Table of band gap and formation energy: crystals of space group P222_1

Calculated with r2SCAN in GPAW: band gap and formation energy of 7 crystals of space group P222_1. Unlike the other columns, the mean atomic mass needs no calculation. The formula fixes it.

\begin{tabular}{lrrr}
\hline
crystal & mean atomic mass (u) & band gap (eV) & formation energy (eV/atom) \\
\hline
HfSi2GeO8 & 36.3 & 4.4 & -2.6378 \\
TiSnS4 & 49.1 & 1.8 & -0.8599 \\
MgCdGe2As4 & 72.7 & 0.6 & -0.2613 \\
InTlCu2Se4 & 95.3 & 0.0 & -0.4360 \\
AlGa2InSb4 & 96.0 & 0.0 & 0.0533 \\
CdHgAs4 & 102.1 & 0.0 & -0.0668 \\
AuPdSn4Bi4 & 161.4 & 0.0 & -0.0108 \\
\hline
\end{tabular}

Crystals with a higher mean atomic mass mostly have a higher formation energy as well. The tendency does not always hold. For InTlCu2Se4, the mean atomic mass is higher than for MgCdGe2As4 (95.3 u against 72.7 u), and still its formation energy is lower (-0.4360 eV/atom against -0.2613 eV/atom). The formation energy ranges from -2.6378 eV/atom for HfSi2GeO8 to 0.0533 eV/atom for AlGa2InSb4.